**Films with (001) faces and their calculated mean nearest-neighbour distance and surface energy**

Calculated values of mean nearest-neighbour distance and surface energy are given below for 19 films with (001) faces. All were obtained with SevenNet-l3i5 using SevenNet.

```
crystal      crystal structure    film  mean nearest-neighbour distance (Å)  surface energy (J/m²)
Mo(001)                    bcc   6.3 Å                                2.645                  3.131
Fe2Ni(001)              I4/mmm   5.6 Å                                2.512                  2.677
MnFe6(001)                C2/m  16.9 Å                                2.404                  2.642
MoGe2(001)                Pnma  12.8 Å                                2.582                  1.842
WSi2(001)               I4/mmm  11.7 Å                                2.645                  1.835
MnP(001)                  Pnma   5.9 Å                                2.202                  1.614
CoSi(001)                P2_13   6.6 Å                                2.305                  1.558
HfO2(001)               P2_1/c   7.9 Å                                1.994                  1.223
RuAs(001)                 Pnma  12.7 Å                                2.485                  1.045
TiO2(001)             I4_1/amd   9.6 Å                                1.951                  1.019
LiGaO2(001)           I4_1/amd   8.5 Å                                1.989                  0.992
Al(001)                    fcc   4.0 Å                                2.763                  0.915
HfCdO3(001)               C2/m  21.2 Å                                2.070                  0.853
InCuAu(001)               Cmcm  11.3 Å                                2.753                  0.741
CdO(001)             rock salt   7.0 Å                                2.354                  0.518
CaC2(001)                 Cmcm   9.5 Å                                1.742                  0.478
AuSn4(001)                Ccce  13.3 Å                                2.836                  0.283
PdBi2(001)                C2/m  16.8 Å                                2.832                  0.266
PbSe(001)            rock salt   6.2 Å                                2.834                  0.110
```

No clear relation between the mean nearest-neighbour distance and the surface energy is apparent in this table. Of all entries, the mean nearest-neighbour distance is largest for AuSn4(001) (2.836 Å) and smallest for CaC2(001) (1.742 Å). The mean nearest-neighbour distance of Fe2Ni(001) (2.512 Å) is nearly the same as that of RuAs(001) (2.485 Å), but the surface energy differs clearly: 2.677 J/m² against 1.045 J/m².